# Volume per atom and density of crystals of space group I4_1md

We calculated the volume per atom and density of 8 crystals of space group I4_1md. The method was r2SCAN, and the program was the unnamed code. Note one point about the mean atomic mass. It is taken from the formula, not calculated.

| crystal | volume per atom (Å³) | density (g/cm³) | mean atomic mass (u) |
|---|---|---|---|
| WSnO4 | 12.0 | 8.45 | 61.09 |
| TaCrO4 | 10.9 | 7.56 | 49.49 |
| NbVO4 | 11.0 | 5.22 | 34.64 |
| Ti4CO | 12.6 | 4.82 | 36.58 |
| HfSiO4 | 10.2 | 7.35 | 45.10 |
| SiGeO4 | 8.5 | 5.34 | 27.45 |
| LaGaGe | 23.4 | 6.65 | 93.75 |
| LaIrP | 20.7 | 9.71 | 120.70 |

The table shows a trend. When the volume per atom is larger, the mean atomic mass is mostly higher too. HfSiO4 and NbVO4 are a counterexample. With 11.0 Å³ against 10.2 Å³, NbVO4 has the larger volume per atom. But its mean atomic mass is lower: 34.64 u, against 45.10 u for HfSiO4.

The same happens with Ti4CO and TaCrO4. Here Ti4CO has the larger volume per atom (12.6 Å³, while TaCrO4 has 10.9 Å³). Still, Ti4CO has the lower mean atomic mass: 36.58 u against 49.49 u. The volume per atom is largest for LaGaGe (23.4 Å³) and smallest for SiGeO4 (8.5 Å³).